The table below lists the gap between filled and empty levels, change in volume per atom and substitution energy of 6 silicon-doped crystals that contain carbon, as calculated with PBEsol in VASP 6.6.1.

<table>
<tr><th>crystal</th><th>crystal structure</th><th>defect</th><th>gap between filled and empty levels (eV)</th><th>change in volume (%)</th><th>substitution energy (eV)</th></tr>
<tr><td>C</td><td>diamond</td><td>Si-doped, cell of 32 atoms</td><td>3.593</td><td>5.0</td><td>3.78</td></tr>
<tr><td>Al2CS</td><td>P3m1</td><td>Si-doped, cell of 36 atoms</td><td>0.000</td><td>-0.5</td><td>2.21</td></tr>
<tr><td>ScAl3C3</td><td>P6_3/mmc</td><td>Si-doped, cell of 42 atoms</td><td>0.000</td><td>-0.8</td><td>0.17</td></tr>
<tr><td>CaCdC2O6</td><td>R-3</td><td>Si-doped, cell of 40 atoms</td><td>3.223</td><td>1.7</td><td>-1.96</td></tr>
<tr><td>Na2MgC2O6</td><td>R-3</td><td>Si-doped, cell of 44 atoms</td><td>4.272</td><td>2.1</td><td>-2.00</td></tr>
<tr><td>Ag2CO3</td><td>P2_1/m</td><td>Si-doped, cell of 36 atoms</td><td>0.291</td><td>1.3</td><td>-3.01</td></tr>
</table>

Taken as a whole, the data suggest that a larger gap between filled and empty levels is usually accompanied by a larger change in volume per atom. An exception is Si-doped Na2MgC2O6 compared with Si-doped C: its gap between filled and empty levels is larger, 4.272 eV against 3.593 eV, yet its change in volume per atom, 2.1 %, is smaller than the 5.0 % of Si-doped C.

The defects are neutral, and their energies refer to atoms exchanged with the pure elements.